### Band gap and volume per atom computed for crystals of four elements

This file covers 16 crystals of four elements. Their band gap and volume per atom are results of calculations with r2SCAN in the unnamed code, not measured values.

| crystal | band gap (eV) | volume per atom (Å³) |
|---|---|---|
| GaInSbAs (Cm) | 0.00 | 28.746 |
| ZnHg3Te2Se2 (Cm) | 0.00 | 30.573 |
| Al12NiAgRh2 (I4/mmm) | 0.00 | 14.944 |
| InNiCuAg (P4/mmm) | 0.00 | 14.829 |
| TaSi2Ge2C (P3m1) | 0.00 | 16.817 |
| BaSrPb2O6 (Cmmm) | 0.25 | 15.332 |
| Cd4Hg2SeS5 (P3m1) | 0.59 | 26.153 |
| Zn3SiGe2P6 (C2) | 0.65 | 19.520 |
| AlGaInP3 (P6_3mc) | 1.41 | 22.128 |
| ZnCdSnO4 (Pmc2_1) | 1.43 | 11.892 |
| ScAlIn2N4 (Pmm2) | 1.51 | 11.302 |
| ZnCdSb2O7 (Imma) | 1.53 | 11.989 |
| SrSc2SnO6 (R32) | 1.94 | 12.898 |
| Sr2CaTi3O9 (P4/mmm) | 2.28 | 11.762 |
| Sr3MgNb2O9 (P-3m1) | 3.28 | 12.848 |
| NaH2ClO (Cmcm) | 5.75 | 13.869 |

- Crystals with a larger volume per atom tend to have a smaller band gap, although the relation is not strict.
- One case that departs from this is AlGaInP3, whose volume per atom of 22.128 Å³ exceeds the 14.829 Å³ of InNiCuAg, while its band gap of 1.41 eV is larger than the 0.00 eV of InNiCuAg.
- The volume per atom ranges from 11.302 Å³ for ScAlIn2N4 to 30.573 Å³ for ZnHg3Te2Se2.
- For the 7 crystals that contain oxygen, the volume per atom averages 12.941 Å³. The other crystals average 20.557 Å³.